Let us work through a set of 10 films with (11-20) faces. Their ionisation energy and surface energy were calculated with GPAW 26.7.0 at the r2SCAN level and are listed below.

```
crystal            crystal structure    film  ionisation energy (eV)  surface energy (J/m²)
Al2SbAs(11-20)                   R3m   6.3 Å                    5.33                    0.7
CdHgSeS(11-20)                   R3m   8.6 Å                    5.89                    0.3
Si3Ge2C(11-20)                  P3m1   7.3 Å                    4.84                    0.8
MgTe(11-20)                 wurtzite  13.7 Å                    6.17                    0.4
AlIn2SbAs2(11-20)               P3m1   8.6 Å                    5.10                    0.5
CuRhO2(11-20)                   R-3m   6.1 Å                    4.61                    1.4
Pb2TeS(11-20)                   R-3m   6.7 Å                    4.47                    0.5
HgPbS2(11-20)                    R3m   4.1 Å                    5.41                    0.2
Zn2BeSe2S(11-20)                P3m1   9.5 Å                    6.03                    0.3
ZrSiC2(11-20)                    R3m   4.9 Å                    3.61                    1.7
```

Comparing the columns, crystals with a higher ionisation energy mostly have a lower surface energy. A departure from this is found for MgTe(11-20) and HgPbS2(11-20). Although the ionisation energy of MgTe(11-20) is higher (6.17 eV versus 5.41 eV), its surface energy is higher (0.4 J/m² versus 0.2 J/m²). Si3Ge2C(11-20) and Pb2TeS(11-20) also go against the tendency. The ionisation energy of Si3Ge2C(11-20) is higher (4.84 eV versus 4.47 eV), and still the surface energy of Si3Ge2C(11-20), at 0.8 J/m², is higher than that of Pb2TeS(11-20), at 0.5 J/m². The mean surface energy is 0.3 J/m² for the 4 crystals that contain sulfur and 0.9 J/m² for those that do not. Of all the crystals listed, ZrSiC2(11-20) has the highest surface energy, 1.7 J/m², while HgPbS2(11-20) has the lowest, 0.2 J/m².